## Computed mean nearest-neighbour distance and density for crystals with the rock-salt structure

For 12 crystals with the rock-salt structure, we calculated the mean nearest-neighbour distance and density with r2SCAN in GPAW, and the results are collected in the table below. Only the mean atomic mass is derived from the formula, not from the calculations.

| crystal | mean nearest-neighbour distance (Å) | mean atomic mass (u) | density (g/cm³) |
|---|---|---|---|
| CuH | 1.931 | 32.3 | 7.449 |
| NbN | 2.204 | 53.5 | 8.294 |
| AgF | 2.464 | 63.4 | 7.037 |
| FeS | 2.502 | 44.0 | 4.662 |
| SnO | 2.537 | 67.4 | 6.850 |
| TaAs | 2.623 | 127.9 | 11.778 |
| LiBr | 2.748 | 43.4 | 3.474 |
| GaTe | 2.921 | 98.7 | 6.571 |
| ScSb | 2.941 | 83.4 | 5.439 |
| LaP | 3.036 | 84.9 | 5.042 |
| CaTe | 3.194 | 83.8 | 4.271 |
| TlCl | 3.208 | 119.9 | 6.034 |

- With few exceptions, the mean nearest-neighbour distance is larger where the mean atomic mass is higher.
- For TaAs and CaTe, the trend does not hold: the mean atomic mass is 127.9 u for TaAs and 83.8 u for CaTe, whereas the mean nearest-neighbour distance is 2.623 Å and 3.194 Å, respectively, so the mean nearest-neighbour distance of TaAs is smaller.
- In AgF and LiBr we find one more exception: AgF has the higher mean atomic mass (63.4 u vs. 43.4 u), while its mean nearest-neighbour distance is smaller (2.464 Å vs. 2.748 Å).
- TlCl shows the largest mean nearest-neighbour distance in the set, 3.208 Å, and CuH the smallest, 1.931 Å.